# Table of electron affinity, ionisation energy and band gap, films that contain arsenic

Below are 9 films that contain arsenic. For each, electron affinity, ionisation energy and band gap were calculated with SCAN, using GPAW. The crystal structures were relaxed beforehand with r2SCAN, a different method.

| crystal | crystal structure | film | electron affinity (eV) | ionisation energy (eV) | band gap (eV) |
|---|---|---|---|---|---|
| Al2GaAsP2(11-20) | P3m1 | 3.9 Å | 3.681 | 6.062 | 2.4 |
| Al3AsPN(11-20) | P3m1 | 7.3 Å | 3.820 | 5.509 | 1.7 |
| Al2GaAs3(010) | Imm2 | 18.3 Å | 4.142 | 5.383 | 1.2 |
| Ga3As2P(010) | Imm2 | 17.8 Å | 4.043 | 5.202 | 1.2 |
| AlAs(110) | zinc blende | 10.0 Å | 4.471 | 5.594 | 1.1 |
| Al2SbAs(110) | – | 9 Å, As at the surface | 4.093 | 5.212 | 1.1 |
| GaAs(10-10) | wurtzite | 13.7 Å | 3.963 | 5.064 | 1.1 |
| AlGaInAs3(010) | Imm2 | 10.3 Å | 4.176 | 5.172 | 1.0 |
| AlGaBAs3(11-20) | P3m1 | 9.6 Å | 4.362 | 5.216 | 0.9 |

Crystals with a larger band gap mostly have a smaller electron affinity. Al2GaAs3(010) and GaAs(10-10) break the trend. The band gap is larger for Al2GaAs3(010) (1.2 eV) than for GaAs(10-10) (1.1 eV). The electron affinity is larger for Al2GaAs3(010) (4.142 eV) than for GaAs(10-10) (3.963 eV). Split the table by whether the crystals contain phosphorus. The 3 that do have a mean band gap of 1.8 eV. The others have a mean of 1.1 eV.